# Crystals that contain titanium, calculated minimum optical phonon frequency and shear modulus

This table holds calculated minimum optical phonon frequency and shear modulus for 10 crystals that contain titanium. The method is r2SCAN, and the program is the unnamed code.

\begin{tabular}{lrrr}
\hline
crystal & structure & min. optical phonon at Γ (cm⁻¹) & shear modulus (GPa) \\
\hline
TiTaCo6 & P-6m2 & 126.0 & 126.7 \\
HfTi2C3 & I4/mmm & 180.5 & 187.5 \\
TiNbMo2 & P2/m & 164.9 & 58.1 \\
ZrTiPb2O6 & P4/mmm & -225.6 & 92.9 \\
TiAl6W & P4/mmm & 137.8 & 106.2 \\
Ti2InGe & P6\_3/mmc & 67.9 & 48.4 \\
TiVCN & P3m1 & 256.5 & 150.8 \\
ZrTiC2 & I4\_1/amd & 208.9 & 171.0 \\
TiMoC & I4\_1md & 174.8 & 73.8 \\
TiNbCN & P4/mmm & 237.7 & 200.0 \\
\hline
\end{tabular}

The highest shear modulus belongs to TiNbCN (200.0 GPa), the lowest to Ti2InGe (48.4 GPa). As shear modulus rises, minimum optical phonon frequency mostly rises too. TiTaCo6 and TiMoC break the pattern. The shear modulus of TiTaCo6 is higher (126.7 GPa against 73.8 GPa), but its minimum optical phonon frequency is lower (126.0 cm⁻¹ against 174.8 cm⁻¹). The 5 crystals that contain carbon have a mean shear modulus of 156.6 GPa. The others average 86.5 GPa. Negative frequencies in the table denote imaginary modes, so the structure is not stable in this form.